Here 13 crystals that contain selenium appear with their density, formation energy and mean nearest-neighbour distance, each computed with r2SCAN+D3(BJ) using VASP.

| crystal | structure | density (g/cm³) | formation energy (eV/atom) | mean nearest-neighbour distance (Å) |
|---|---|---|---|---|
| Pt3MoTe2Se6 | Pmm2 | 8.88 | -0.13 | 2.56 |
| WSeS | Imm2 | 8.46 | -0.80 | 2.44 |
| W5Se4S6 | Cm | 8.31 | -0.83 | 2.43 |
| HfWSe3S | P3m1 | 7.98 | -1.01 | 2.56 |
| HfTaSe4 | P-3m1 | 7.95 | -1.21 | 2.63 |
| Bi4Te4SeS | P2/m | 7.47 | -0.35 | 3.03 |
| PtSnSe3S | P3m1 | 6.99 | -0.47 | 2.57 |
| Hf2Sn2Te4SeS3 | Pm | 6.26 | -0.81 | 2.66 |
| Sb4Te4SeS | Cm | 6.11 | -0.16 | 2.88 |
| W2Sn2SeS7 | Pm | 5.93 | -0.40 | 2.45 |
| ZrSe2 | fluorite | 5.89 | -1.24 | 2.84 |
| ZrHfTi2Se8 | P2/m | 5.85 | -1.42 | 2.61 |
| Sb4Se3S3 | P2_1/m | 5.22 | -0.33 | 2.56 |

Across these crystals, the formation energy does not follow the density in any clear way. W2Sn2SeS7 and ZrHfTi2Se8 match closely in density, 5.93 g/cm³ against 5.85 g/cm³, but not in formation energy, -0.40 eV/atom against -1.42 eV/atom.